## Band gap, effective hole mass, bulk modulus and volume per atom of crystals that contain gallium

We calculated the band gap, effective hole mass, bulk modulus and volume per atom of 10 crystals that contain gallium. The method was r2SCAN, and the program was the unnamed code.

```
crystal,band gap (eV),hole mass (mₑ),bulk modulus (GPa),volume per atom (Å³)
AlGaHgSe2 (C2/m),1.8,0.5,20,27.90
AlGaO3 (R3c),4.8,1.5,244,9.04
AlGaInAs3 (Cm),1.0,0.2,68,24.55
Ga4SbAs2P (P-42m),0.5,0.1,69,23.54
LiGaTe2 (I-42d),2.1,0.4,30,30.06
Al5Ga3Sb4As4 (Cm),0.4,0.2,58,26.56
AlGa2N3 (I-4m2),2.9,0.5,201,11.05
AlGaAg2Se4 (I-4),1.3,0.4,58,24.74
GaInCdSe4 (I-4),1.7,0.3,34,27.45
Al2GaIn3N6 (C2/m),1.9,0.6,219,10.61
```

AlGaO3 has the highest bulk modulus in the table, 244 GPa. AlGaHgSe2 has the lowest, 20 GPa. Crystals with a larger volume per atom mostly have a lower bulk modulus. There are exceptions. AlGaHgSe2 and LiGaTe2 are a counterexample. With 30.06 Å³ against 27.90 Å³, LiGaTe2 has the larger volume per atom. But its bulk modulus is higher: 30 GPa, against 20 GPa for AlGaHgSe2. Of the crystals here, 3 contain selenium. For them the mean bulk modulus is 37 GPa, against 127 GPa for the others.